### Table of outward shift of the neighbours, maximum gap near the Fermi level and defect formation energy for phosphorus vacancies in crystals that contain phosphorus

We calculated the outward shift of the neighbours, maximum gap near the Fermi level and defect formation energy of 11 phosphorus vacancies in crystals that contain phosphorus with PBEsol, using VASP, and collected the results in this table.

| crystal | crystal structure | defect | mean outward shift of neighbours (Å) | max. gap near the Fermi level (eV) | defect formation energy (eV) |
|---|---|---|---|---|---|
| In5AsP4 | Cm | P vacancy (site 2 of 4), cell of 29 atoms | -0.248 | 0.6 | 2.557 |
| Al5As3P2 | Cm | P vacancy (site 1 of 2), cell of 29 atoms | -0.230 | 0.7 | 4.096 |
| GaAlP2 | P3m1 | P vacancy (site 6 of 6), cell of 35 atoms | -0.224 | 0.7 | 3.398 |
| AlGa3P4 | P-43m | P vacancy, cell of 31 atoms | -0.209 | 0.9 | 3.669 |
| Ga4As3P | P-43m | P vacancy, cell of 31 atoms | -0.205 | 0.5 | 3.488 |
| GaP | wurtzite | P vacancy, cell of 35 atoms | -0.181 | 0.6 | 2.606 |
| AlGa2In2P5 | Cm | P vacancy (next to 1 Al, 2 Ga and 1 In), cell of 29 atoms | -0.163 | 0.6 | 3.223 |
| Al3GaP4 | Cm | P vacancy (site 2 of 4), cell of 31 atoms | -0.159 | 0.2 | 3.662 |
| CuP2 | P2_1/c | P vacancy (5-fold site), cell of 23 atoms | -0.079 | 0.3 | 2.333 |
| GaIn2P3 | Imm2 | P vacancy (next to 2 Ga and 2 In), cell of 29 atoms | -0.066 | 0.9 | 2.903 |
| RuP2 | Pnnm | P vacancy, cell of 23 atoms | 0.163 | 0.2 | 3.781 |

Among these, the P vacancy in Al5As3P2 has the highest defect formation energy (4.096 eV) and the P vacancy in CuP2 has the lowest defect formation energy (2.333 eV). In this table, the outward shift of the neighbours and the defect formation energy don't seem to be related in any clear way.

These are neutral defects, with energies given for exchange of atoms with the pure elements.